**Outward shift of the neighbours, maximum shift of a host atom and gap between filled and empty levels of point defects in crystals that contain tungsten**

Listed here are 7 point defects in crystals that contain tungsten, each with its outward shift of the neighbours, maximum shift of a host atom and gap between filled and empty levels as calculated in Quantum ESPRESSO at the rev-vdW-DF2 level.

```
crystal      crystal structure                                            defect  mean outward shift of neighbours (Å)  max. shift of a host atom (Å)  gap between filled and empty levels (eV)
WMoSeS3                   P3m1                W-on-Mo antisite, cell of 24 atoms                                  0.00                          0.005                                       0.8
WMoSe3S                   P3m1        S vacancy (next to 3 Mo), cell of 35 atoms                                  0.03                          0.123                                       0.0
W2Te2SeS                  P3m1        Te vacancy (site 2 of 2), cell of 23 atoms                                 -0.14                          0.173                                       0.2
WMo3S8                    Pmm2         S vacancy (site 3 of 4), cell of 23 atoms                                 -0.04                          0.048                                       0.4
W2SeS3                    P3m1         W vacancy (next to 6 S), cell of 23 atoms                                  0.02                          0.086                                       0.0
W2Mo2Te5Se3               P3m1        Te vacancy (site 5 of 5), cell of 35 atoms                                 -0.23                          0.271                                       0.5
W2TeS3                    P3m1  Te-on-W antisite (next to 6 S), cell of 24 atoms                                  0.14                          0.154                                       0.0
```

Sorting the table by gap between filled and empty levels shows the outward shift of the neighbours mostly falling, so crystals with a larger gap between filled and empty levels usually have a smaller outward shift of the neighbours. The tendency does not hold for the W-on-Mo antisite in WMoSeS3 and the Te vacancy in W2Te2SeS. Although the gap between filled and empty levels of the W-on-Mo antisite in WMoSeS3 is larger (0.8 eV against 0.2 eV), its outward shift of the neighbours is larger than that of the Te vacancy in W2Te2SeS (0.00 Å against -0.14 Å). The 4 crystals that contain molybdenum have a mean gap between filled and empty levels of 0.4 eV, while the others average 0.1 eV.